## A table of minimum direct gaps for crystals that contain indium

Below you will find 12 crystals that contain indium, together with their minimum direct gaps. These numbers were calculated using Quantum ESPRESSO 7.5 and PBEsol. Bear in mind that the mean atomic mass needs no calculation of this kind, since it comes straight from the formula.

```
crystal      structure  minimum direct gap (eV)  mean atomic mass (u)
AlIn3As2P2        Pmm2                     0.53                    73
AlGa2InAs4         R3m                     0.18                    73
Al5In2P7           R3m                     1.81                    42
VInO4           I4_1/a                     1.71                    38
InCo3SnS2         R-3m                     0.36                    68
Al3InSb2As2       Pmm2                     0.38                    74
YAl2InN4           R3m                     1.82                    39
Al7InN8             Pm                     2.75                    26
LiInSe2       I4_1/amd                     0.97                    70
GaIn3Cd2O8        R-3m                     1.01                    55
GaIn3Cu4O8        P2/m                     0.43                    50
Y3In2N5           R-3m                     0.98                    57
```

The minimum direct gap ranges from 0.18 eV for AlGa2InAs4 up to 2.75 eV for Al7InN8. As a rule, crystals with a larger minimum direct gap have a lower mean atomic mass, though there are exceptions. Compare AlIn3As2P2 with InCo3SnS2. Although AlIn3As2P2 has the larger minimum direct gap of the two (0.53 eV and 0.36 eV), its mean atomic mass of 73 u is higher than the 68 u of InCo3SnS2. Comparing LiInSe2 with GaIn3Cu4O8 gives another counter-example. Of the two, LiInSe2 has the larger minimum direct gap, 0.97 eV rather than 0.43 eV, and yet the mean atomic mass of LiInSe2, 70 u, is higher than the 50 u found for GaIn3Cu4O8. If we pick out the 3 crystals that contain nitrogen, their average minimum direct gap is 1.85 eV. For the others, it is 0.82 eV.